For 10 crystals with the spinel structure, the net spin moment per atom, density and volume per atom given here were calculated with PBEsol, using GPAW. While the other quantities are calculated, the mean atomic mass is fixed by the chemical formula.

```
crystal,net moment per atom (μB),density (g/cm³),mean atomic mass (u),volume per atom (Å³)
Mn2ZnSe4,1.04,5.7,70,20.294
CoRh2O4,0.00,7.2,47,10.836
GeNi2O4,0.57,6.1,36,9.914
Fe2HgS4,0.29,6.2,63,16.924
Cr2CoO4,1.28,5.3,32,10.228
FeRh2O4,0.00,7.0,47,11.020
Al2CoO4,0.00,4.4,25,9.527
Fe2SiO4,1.14,4.9,29,9.793
Fe2CoO4,0.71,6.0,34,9.303
V2HgS4,0.56,5.3,62,19.195
```

Taken as a whole, the data suggest that a larger volume per atom is usually accompanied by a higher mean atomic mass. The tendency does not hold for Fe2SiO4 and Fe2CoO4. With a volume per atom of 9.793 Å³, Fe2SiO4 exceeds Fe2CoO4 (9.303 Å³) in this respect, but its mean atomic mass of 29 u is lower than that of Fe2CoO4, which is 34 u. Separating the 7 crystals that contain oxygen from the others gives mean volume per atom values of 10.089 Å³ and 18.804 Å³ respectively.